**Computed shear modulus, transverse speed of sound and elastic constant C13 for a set of crystals of space group P3m1 that contain nitrogen**

Using UPET at the PET-OMat-S level, we calculated the shear modulus, transverse speed of sound and elastic constant C13 of 20 crystals of space group P3m1 that contain nitrogen. The results are tabulated below.

```
crystal     shear modulus (GPa)  transverse speed of sound (km/s)  C13 (GPa)
CdGePN                    36.18                             2.666         34
AlFeAsN                   20.55                             2.133         63
ZrHfMoN3                  89.73                             3.000        185
TaCr2CN2                 203.93                             4.559        155
InB2N3                    97.69                             4.197        130
AlSbAsN                   14.53                             1.754         39
VWN2                     233.34                             4.512        171
CdGeSbN                   21.36                             1.917         26
Ga2InN3                   83.32                             3.659         69
Zr3CrMo4N8               142.43                             4.245        215
Al3P2N                    45.10                             4.226         60
EuSnN2                    18.74                             1.671         70
HfTaVN3                  109.10                             3.022        218
Ga3P2N                    51.87                             3.415         44
CdGeAsN                   29.84                             2.301         28
Cr2W2PN3                 160.87                             3.821        142
ZrHf2CN2                 151.45                             3.692        140
HgSnN2                    33.99                             2.000         62
GaBN2                    118.74                             4.817         99
InSbAsN                   11.48                             1.409         36
```

Of the crystals listed, GaBN2 has the highest transverse speed of sound (4.817 km/s) and InSbAsN the lowest (1.409 km/s). There is a broad tendency for a higher shear modulus to go with a higher transverse speed of sound. For HfTaVN3 and Al3P2N the pattern is reversed: HfTaVN3 has the higher shear modulus (109.10 GPa vs 45.10 GPa) but the lower transverse speed of sound (3.022 km/s vs 4.226 km/s). Along CdGePN 2.666 km/s, CdGeAsN 2.301 km/s, CdGeSbN 1.917 km/s, one element moves down its group and the transverse speed of sound falls at each step.